Sheets that contain selenium: effective electron mass, minimum direct gap, effective hole mass and mean nearest-neighbour distance

The values in the table come from PBE+D3(BJ) calculations in VASP and give the effective electron mass, minimum direct gap, effective hole mass and mean nearest-neighbour distance of 6 sheets that contain selenium.

```
crystal,form,electron mass (mₑ),minimum direct gap (eV),hole mass (mₑ),mean nearest-neighbour distance (Å)
ZrHf3Se8,2 layers,0.32,0.4,0.18,2.67
Bi2Se3,2 layers,0.10,0.5,0.42,2.90
TiPt2Se4S2,single layer,0.86,0.7,0.33,2.44
HgSnSe2,4 layers,0.22,0.8,0.72,2.65
ZrSe2,single layer,0.34,1.1,0.17,2.69
WSe2,2 layers,0.53,1.6,1.15,2.54
```

The mean nearest-neighbour distance is largest for Bi2Se3, at 2.90 Å, and smallest for TiPt2Se4S2, at 2.44 Å. Crystals with a larger mean nearest-neighbour distance tend to have a smaller effective electron mass, though the relation is not strict. The tendency does not hold for ZrSe2 and HgSnSe2. With 2.69 Å against 2.65 Å, ZrSe2 has the larger mean nearest-neighbour distance, yet its effective electron mass is larger: 0.34 mₑ against 0.22 mₑ.